Band gaps computed for a set of crystals of space group C2/m

We calculated the band gaps of 9 crystals of space group C2/m with PW91. The runs were done in FLEUR MaX-R8.1. The table below collects the results. All structures had been relaxed with PBEsol before these calculations. We list the mean atomic mass for reference. It derives from the formula, not from the calculations.

| crystal | mean atomic mass (u) | band gap (eV) |
|---|---|---|
| Ge5Sn2Se7 | 82.4 | 0.000 |
| ZrNb5N6 | 53.3 | 0.000 |
| TiO2 | 26.6 | 2.822 |
| ScAlN2 | 25.0 | 0.773 |
| ScInN2 | 46.9 | 1.300 |
| CsLaNi4As4 | 80.6 | 0.000 |
| ScGaN2 | 35.7 | 1.121 |
| PdRu | 103.7 | 0.000 |
| Sc2InN3 | 41.1 | 1.015 |

Moving one element down its group gives ScAlN2 0.773 eV, ScGaN2 1.121 eV, ScInN2 1.300 eV. The band gap increases steadily. Crystals with a larger band gap tend to have a lower mean atomic mass. The trend is not strict. The trend does not hold for ScInN2 and ScAlN2. ScInN2 has a band gap of 1.300 eV, which is larger than the 0.773 eV of ScAlN2. Its mean atomic mass of 46.9 u is still higher than the 25.0 u of ScAlN2.